Calculations with PBEsol in CP2K supplied the density of states near the Fermi level and defect formation energy for the 9 point defects in crystals that contain carbon listed here.

\begin{tabular}{lrrrr}
\hline
crystal & crystal structure & defect & DOS within 0.4 eV of the Fermi level (states/eV per atom) & defect formation energy (eV) \\
\hline
TiTaNbC3 & P3m1 & Ti-on-Nb antisite, cell of 24 atoms & 0.308 & -0.843 \\
Nb2C & CdI2 type & H interstitial, −1\% biaxial strain in the (0001) plane, cell of 28 atoms & 0.451 & -0.787 \\
Ga2CO & P3m1 & Li interstitial, cell of 37 atoms & 0.094 & -0.387 \\
TaNbVC3 & C2/m & Nb-on-Ta antisite, cell of 24 atoms & 0.394 & 0.193 \\
Ge2PbC3 & P3m1 & Pb-on-Ge antisite (site 2 of 2), cell of 24 atoms & 0.153 & 1.810 \\
Cr2GaC & P6\_3/mmc & Ga vacancy, cell of 31 atoms & 0.882 & 1.946 \\
HfNbCN & P-6m2 & N vacancy, cell of 31 atoms & 0.257 & 3.260 \\
TaNb5C2N4 & Cm & Nb vacancy (site 5 of 5), cell of 23 atoms & 0.340 & 3.741 \\
Ta3CN2 & R32 & N vacancy, cell of 23 atoms & 0.404 & 4.385 \\
\hline
\end{tabular}

The density of states near the Fermi level ranges from 0.094 states/eV per atom for the Li interstitial in Ga2CO to 0.882 states/eV per atom for the Ga vacancy in Cr2GaC. Knowing the defect formation energy of one of these crystals says little about its density of states near the Fermi level. All defects are taken to be neutral. Their energies are given for atoms exchanged with the pure elements.